The formation energy and maximum atomic spin moment below were calculated for 13 crystals of space group Fddd with PBE, using VASP.

```
crystal    formation energy (eV/atom)  max. spin moment of an atom (μB)
Mn2CdO4                        −1.532                              3.55
MgMn2O4                        −2.015                              3.54
CaMn2O4                        −2.108                              3.48
SrMn2O4                        −2.053                              3.48
GaFeGe                         −0.116                              1.31
MgNi2O4                        −1.325                              0.74
BaCo2As4                       −0.443                              0.50
LaFe2B2                        −0.319                              0.03
ScCr2C2                        −0.257                              0.00
BaNi2As4                       −0.499                              0.00
YFe2C2                         −0.278                              0.00
SrNi2C2                         0.255                              0.00
Ba2LiV2Ge                       0.283                              0.00
```

Mean maximum atomic spin moment: 3.51 μB for the 4 crystals that contain manganese, 0.29 μB for the rest. By and large, the crystals with the higher formation energy are those with the smaller maximum atomic spin moment. Against this tendency, the formation energy of GaFeGe exceeds that of BaNi2As4 (−0.116 eV/atom against −0.499 eV/atom), while its maximum atomic spin moment is larger: 1.31 μB against 0.00 μB. A further exception is Mn2CdO4 against CaMn2O4: its formation energy is higher (−1.532 eV/atom against −2.108 eV/atom), but its maximum atomic spin moment is larger (3.55 μB against 3.48 μB).